For 9 crystals of three elements, the density of states near the Fermi level and net spin moment per atom were calculated with PBEsol using CP2K 2026.2. The results are collected in the following table. The geometries were taken from an earlier relaxation carried out with rev-vdW-DF2.

| crystal | structure | DOS within 0.2 eV of the Fermi level (states/eV per atom) | net moment per atom (μB) |
|---|---|---|---|
| VGe2Bi | R3m | 0.59 | 0.380 |
| ReMoTe4 | P-6m2 | 0.57 | 0.088 |
| VWSe4 | P-6m2 | 0.23 | 0.147 |
| HfVSe4 | C2/m | 0.49 | 0.189 |
| NbFeSe4 | P2/m | 0.65 | 0.000 |
| Cr2TeSe | P4mm | 0.72 | 0.185 |
| VPtS4 | P-3m1 | 0.35 | 0.177 |
| VWS4 | P-6m2 | 0.33 | 0.111 |
| ReWS4 | P-6m2 | 0.60 | 0.032 |

No clear relation between the density of states near the Fermi level and the net spin moment per atom can be seen in this table. The largest net spin moment per atom in the table belongs to VGe2Bi (0.380 μB), the smallest to NbFeSe4 (0.000 μB).